### Worked example on crystals of space group P3m1: longitudinal speed of sound, elastic constant C13 and mean nearest-neighbour distance

For this exercise, the longitudinal speed of sound, elastic constant C13 and mean nearest-neighbour distance of 9 crystals of space group P3m1 were calculated with PBE, using CP2K, and collected in the table below.

```
crystal,longitudinal speed of sound (km/s),C13 (GPa),mean nearest-neighbour distance (Å)
YScInN3,6.962,85,2.334
AlBPN,10.393,51,1.780
Al2GaP2N,7.135,47,2.147
ZnCd2SeS2,4.080,35,2.522
AlIn2AsP2,4.981,33,2.524
GePb2C,3.074,31,2.479
Cd4TeSeS2,3.551,31,2.646
SiGe4Sn,4.752,25,2.498
LiAlS2,5.621,18,2.244
```

- The table showed a tendency for the longitudinal speed of sound to be lower in crystals whose mean nearest-neighbour distance was larger.
- This did not hold for AlIn2AsP2 and GePb2C. Although the mean nearest-neighbour distance was larger for AlIn2AsP2 (2.524 Å) than for GePb2C (2.479 Å), the longitudinal speed of sound of AlIn2AsP2 (4.981 km/s) was higher than that of GePb2C (3.074 km/s).
- Of all entries, Cd4TeSeS2 had the largest mean nearest-neighbour distance (2.646 Å) and AlBPN the smallest mean nearest-neighbour distance (1.780 Å).